## Calculated maximum atomic spin moment and maximum gap near the Fermi level of point defects in crystals that contain oxygen

We report the calculated maximum atomic spin moment and maximum gap near the Fermi level of 13 point defects in crystals that contain oxygen. All values come from PBEsol runs in VASP 6.6.1. All structures had been relaxed with PBE prior to these calculations.

| crystal | crystal structure | defect | max. spin moment of an atom (μB) | max. gap near the Fermi level (eV) |
|---|---|---|---|---|
| Zr2SiGeO8 | I-4 | Zr vacancy (site 1 of 2), cell of 23 atoms | 0.50 | 3.4 |
| YTaO4 | P2/c | 12.5% N | 0.43 | 2.5 |
| Sc2GaInO6 | Cm | N-doped, cell of 30 atoms | 0.55 | 1.4 |
| TaCuO3 | Cmcm | Cu vacancy, cell of 29 atoms | 0.26 | 1.8 |
| Ba2ZrSnO6 | Fm-3m | N-doped, cell of 40 atoms | 0.47 | 2.9 |
| Al2O3 | R-3c | Al vacancy, cell of 39 atoms | 0.36 | 5.4 |
| Si3GeO8 | Cmmm | 12.5% N | 0.55 | 2.0 |
| LiInSnO4 | Pmc2_1 | Li vacancy, cell of 27 atoms | 0.41 | 1.6 |
| CsBe2BO3F2 | R32 | Ge-doped, cell of 36 atoms | 0.31 | 3.3 |
| LaYAl2O6 | R32 | Al vacancy, cell of 39 atoms | 0.38 | 4.4 |
| Mg2GeSnO6 | R3 | Mg vacancy (site 2 of 2), cell of 39 atoms | 0.27 | 1.9 |
| SnO2 | P3_121 | 11.1% Ga | 0.19 | 1.7 |
| Cs2BiSbO4 | C2 | 25% N | 0.26 | 1.5 |

No consistent trend connects the maximum gap near the Fermi level with the maximum atomic spin moment here.